Listed here are 6 point defects in crystals that contain platinum together with their density of states near the Fermi level and maximum atomic spin moment, each value having been calculated at the PW91 level in FLEUR. All calculations start from geometries that had been relaxed with PBEsol.

```json
[
  {"crystal": "Fe3Ni5PdPt3", "crystal structure": "Pmmm", "defect": "20% Cu", "DOS within 0.4 eV of the Fermi level (states/eV per atom)": 0.928, "max. spin moment of an atom (μB)": 3.048},
  {"crystal": "MnCoNi3Pt3", "crystal structure": "P4mm", "defect": "16.7% Fe", "DOS within 0.4 eV of the Fermi level (states/eV per atom)": 1.069, "max. spin moment of an atom (μB)": 3.372},
  {"crystal": "MnCo6Pt", "crystal structure": "P4/mmm", "defect": "8.33% Zn", "DOS within 0.4 eV of the Fermi level (states/eV per atom)": 1.329, "max. spin moment of an atom (μB)": 2.571},
  {"crystal": "MnFeNi5Pt", "crystal structure": "P4/mmm", "defect": "20% Li", "DOS within 0.4 eV of the Fermi level (states/eV per atom)": 0.750, "max. spin moment of an atom (μB)": 3.315},
  {"crystal": "Fe2Ni9Pt", "crystal structure": "P4/mmm", "defect": "11.1% Cu", "DOS within 0.4 eV of the Fermi level (states/eV per atom)": 1.038, "max. spin moment of an atom (μB)": 2.814},
  {"crystal": "Ni3Pt2Ru", "crystal structure": "C2/m", "defect": "16.7% Cu", "DOS within 0.4 eV of the Fermi level (states/eV per atom)": 1.471, "max. spin moment of an atom (μB)": 0.000}
]
```

The maximum atomic spin moment is largest for MnCoNi3Pt3 with 16.7% Fe, with 3.372 μB, and smallest for Ni3Pt2Ru with 16.7% Cu, with 0.000 μB. As a rule, those crystals whose maximum atomic spin moment is larger have a density of states near the Fermi level that is lower. Not every crystal fits. MnCoNi3Pt3 with 16.7% Fe has a larger maximum atomic spin moment than Fe3Ni5PdPt3 with 20% Cu (3.372 μB against 3.048 μB), but a higher density of states near the Fermi level (1.069 states/eV per atom against 0.928 states/eV per atom). The 3 crystals that contain manganese have a mean maximum atomic spin moment of 3.086 μB, compared with 1.954 μB for the others. With maximum atomic spin moments of 3.372 μB and 3.315 μB, MnCoNi3Pt3 with 16.7% Fe and MnFeNi5Pt with 20% Li are almost alike in this respect, whereas their densities of states near the Fermi level, 1.069 states/eV per atom and 0.750 states/eV per atom, are clearly apart.